# Point defects in crystals that contain molybdenum: maximum shift of a host atom, outward shift of the neighbours and defect formation energy

This brief collects calculated values of maximum shift of a host atom, outward shift of the neighbours and defect formation energy for 11 point defects in crystals that contain molybdenum. All calculations were done with PBE+D3(BJ) in VASP.

| crystal | crystal structure | defect | max. shift of a host atom (Å) | mean outward shift of neighbours (Å) | defect formation energy (eV) |
|---|---|---|---|---|---|
| WMoTeS3 | P3m1 | S-on-Mo antisite (site 1 of 2), cell of 36 atoms | 0.224 | 0.1 | 5.647 |
| WMoS4 | R3m | W-on-Mo antisite, cell of 24 atoms | 0.005 | 0.0 | 0.163 |
| TiPtMo2S8 | P3m1 | Mo vacancy (site 2 of 2), cell of 35 atoms | 0.565 | 0.1 | 6.187 |
| NbMoSe2S2 | P3m1 | S-on-Nb antisite, −0.8% biaxial strain in the (0001) plane, cell of 24 atoms | 0.247 | 0.1 | 4.474 |
| TaWMo2Se8 | P-6m2 | Mo vacancy, cell of 35 atoms | 0.042 | 0.0 | 5.481 |
| TaNbMo2S8 | P-6m2 | Ta-on-Mo antisite, cell of 36 atoms | 0.037 | 0.0 | −0.494 |
| TiWMo2Se8 | P-6m2 | Ti-on-Mo antisite, cell of 36 atoms | 0.023 | 0.0 | −0.413 |
| WMoO4 | P-6m2 | W vacancy, cell of 23 atoms | 0.119 | 0.1 | 5.108 |
| TaMoS4 | P-6m2 | Mo-on-Ta antisite, cell of 24 atoms | 0.030 | 0.0 | 0.406 |
| Mo4Te2SeS5 | P3m1 | Se-on-S antisite (site 5 of 5), cell of 36 atoms | 0.045 | 0.0 | 0.405 |
| TaMo3Se2S6 | P3m1 | Mo vacancy (site 3 of 3), cell of 35 atoms | 0.260 | 0.1 | 6.758 |

On the whole, the maximum shift of a host atom and the defect formation energy rise together: a larger maximum shift of a host atom mostly goes with a higher defect formation energy. Compare the S-on-Nb antisite in NbMoSe2S2 with the Mo vacancy in TaWMo2Se8: the maximum shift of a host atom is 0.247 Å for the S-on-Nb antisite in NbMoSe2S2 and 0.042 Å for the Mo vacancy in TaWMo2Se8, so the S-on-Nb antisite in NbMoSe2S2 has the larger maximum shift of a host atom. Its defect formation energy, however, is lower, 4.474 eV against 5.481 eV. The Ta-on-Mo antisite in TaNbMo2S8 and the W-on-Mo antisite in WMoS4 likewise depart from the pattern. The maximum shift of a host atom is larger for the Ta-on-Mo antisite in TaNbMo2S8 (0.037 Å) than for the W-on-Mo antisite in WMoS4 (0.005 Å), whereas the defect formation energy is lower for the Ta-on-Mo antisite in TaNbMo2S8 (−0.494 eV) than for the W-on-Mo antisite in WMoS4 (0.163 eV). The highest defect formation energy in the table belongs to the Mo vacancy in TaMo3Se2S6, at 6.758 eV, and the lowest to the Ta-on-Mo antisite in TaNbMo2S8, at −0.494 eV. Each defect is neutral, and its energy is computed for atoms exchanged with the pure elements.